**Elastic constant C44 and lattice parameter a for a set of crystals of space group Fm-3m that contain oxygen**

Using SevenNet with SevenNet-l3i5, the elastic constant C44 and lattice parameter a were calculated for 12 crystals of space group Fm-3m that contain oxygen, and the table below gives the values.

```
crystal,C44 (GPa),a (Å)
LaAl2BiO6,134,7.6056
CaZrTi2O6,44,7.7623
Ca2TiMoO6,1,7.9211
CaLaRu2O6,36,7.9242
K2NbSbO6,88,8.0649
Ba2TiSnO6,101,8.2212
Ba2ScTiO6,70,8.2419
Ba2ZnWO6,71,8.2569
Ba2ScHfO6,62,8.4206
Ba2ScZrO6,57,8.4693
Cs2AuPtO6,40,8.5389
Sc6In2O,39,8.9971
```

LaAl2BiO6 has the highest elastic constant C44 in the table, 134 GPa, and Ca2TiMoO6 the lowest elastic constant C44, 1 GPa. Here, lattice parameter a and elastic constant C44 vary without any clear connection between them. The elastic constant C44 shows no steady trend through Ba2ScTiO6 70 GPa, Ba2ScZrO6 57 GPa, Ba2ScHfO6 62 GPa, where a single element descends its group. Taken on their own, the 3 crystals that contain calcium give a mean elastic constant C44 of 27 GPa, against 74 GPa for the rest.